**Crystals of four elements: effective hole mass and minimum direct gap**

For 10 crystals of four elements we computed the effective hole mass and minimum direct gap with PBEsol in VASP 6.6.1, and the results are collected in the table.

<table>
<tr><th>crystal</th><th>structure</th><th>hole mass (mₑ)</th><th>minimum direct gap (eV)</th></tr>
<tr><td>Ba3HfGeO7</td><td>I4mm</td><td>4.5</td><td>2.81</td></tr>
<tr><td>CsTiTlH6</td><td>P3m1</td><td>2.2</td><td>1.60</td></tr>
<tr><td>LaZrNO2</td><td>I2_12_12_1</td><td>1.2</td><td>2.41</td></tr>
<tr><td>BaHfGa2O6</td><td>P4/mmm</td><td>1.2</td><td>2.55</td></tr>
<tr><td>ZrTi2Pb3O9</td><td>Cmm2</td><td>0.5</td><td>2.57</td></tr>
<tr><td>Sc4GaInN6</td><td>Cm</td><td>0.4</td><td>1.32</td></tr>
<tr><td>Zn4PbTe4Se</td><td>R3m</td><td>0.3</td><td>0.62</td></tr>
<tr><td>AlInB2P4</td><td>Amm2</td><td>0.3</td><td>0.31</td></tr>
<tr><td>MgCdHgTe3</td><td>Imm2</td><td>0.2</td><td>0.59</td></tr>
<tr><td>Ca2Mg4Bi3As</td><td>P3m1</td><td>0.1</td><td>0.47</td></tr>
</table>

The largest effective hole mass belongs to Ba3HfGeO7 (4.5 mₑ), the smallest effective hole mass to Ca2Mg4Bi3As (0.1 mₑ). A larger effective hole mass is usually found in the crystals with a larger minimum direct gap, although not in every case.

Compare ZrTi2Pb3O9 with CsTiTlH6. Although ZrTi2Pb3O9 has a larger minimum direct gap (2.57 eV versus 1.60 eV), its effective hole mass is smaller (0.5 mₑ versus 2.2 mₑ). The mean effective hole mass is 1.9 mₑ among the 4 crystals that contain oxygen and 0.6 mₑ among the rest.